A survey of films with (010) faces: computed minimum direct gap, surface energy and mean nearest-neighbour distance

For 13 films with (010) faces, the minimum direct gap, surface energy and mean nearest-neighbour distance listed in the table are results of calculations carried out with the unnamed plane-wave code at the PBEsol level.

```
crystal,crystal structure,film,minimum direct gap (eV),surface energy (J/m²),mean nearest-neighbour distance (Å)
SrSO3(010),P2_1/m,10.5 Å,3.9,0.6,1.7334
KClO3(010),P2_1/m,14.0 Å,5.1,0.2,1.7447
TiGeO4(010),Cmmm,6.4 Å,1.8,0.7,1.8414
LaTaO4(010),C2/c,11.4 Å,3.9,1.2,1.9541
SrTaNO2(010),Pmc2_1,5.7 Å,3.0,1.3,2.0032
Ge7C(010),Cm,3.8 Å,0.8,0.7,2.1601
AlGaInP3(010),Imm2,4.0 Å,1.7,0.7,2.3271
GaAlP2(010),Pmc2_1,20.0 Å,1.5,0.9,2.3407
AlGaIn2P4(010),Cm,10.0 Å,1.4,0.8,2.3926
AlGa4InAs6(010),Cm,18.2 Å,0.9,0.7,2.4543
Bi2Sb2Te5S(010),Cm,8.5 Å,0.9,0.3,2.7503
CaAgSb(010),Pnma,9.1 Å,0.4,0.8,2.8395
NaCdSb(010),Pnma,11.8 Å,0.3,0.4,2.9459
```

Taken together, the entries show the minimum direct gap falling as the mean nearest-neighbour distance grows in most cases, so that a larger mean nearest-neighbour distance mostly goes with a smaller minimum direct gap. One pair that goes against it is AlGaIn2P4(010) and Ge7C(010). Although AlGaIn2P4(010) has the larger mean nearest-neighbour distance, 2.3926 Å compared with 2.1601 Å, its minimum direct gap of 1.4 eV is larger than the 0.8 eV of Ge7C(010). At one end of the range of mean nearest-neighbour distances stands NaCdSb(010) with 2.9459 Å, at the other SrSO3(010) with 1.7334 Å.